Computed values of electron affinity and effective electron mass: sheets that contain tin

Listed below are 9 sheets that contain tin with their electron affinity and effective electron mass, as obtained from r2SCAN+D3(BJ) calculations in GPAW 26.7.0.

\begin{tabular}{lrrr}
\hline
crystal & form & electron affinity (eV) & electron mass (mₑ) \\
\hline
Hf2SnS6 & 2 layers & 5.5 & 0.46 \\
PtSnSe2S2 & single layer & 4.8 & 0.45 \\
SnH4N2F2 & 2 layers & 2.1 & 0.42 \\
Sn2SeS3 & 2 layers & 5.1 & 0.37 \\
GeSnS4 & 3 layers & 4.6 & 0.25 \\
ZrHfSn2S8 & 2 layers & 5.3 & 0.70 \\
SnSeS & 3 layers & 5.2 & 0.35 \\
SnO2 & 2 layers & 5.6 & 0.31 \\
PtSn2S6 & 2 layers & 4.9 & 0.70 \\
\hline
\end{tabular}

Across the table, the electron affinity ranges from 2.1 eV for SnH4N2F2 to 5.6 eV for SnO2. The data give no consistent trend of electron affinity with effective electron mass.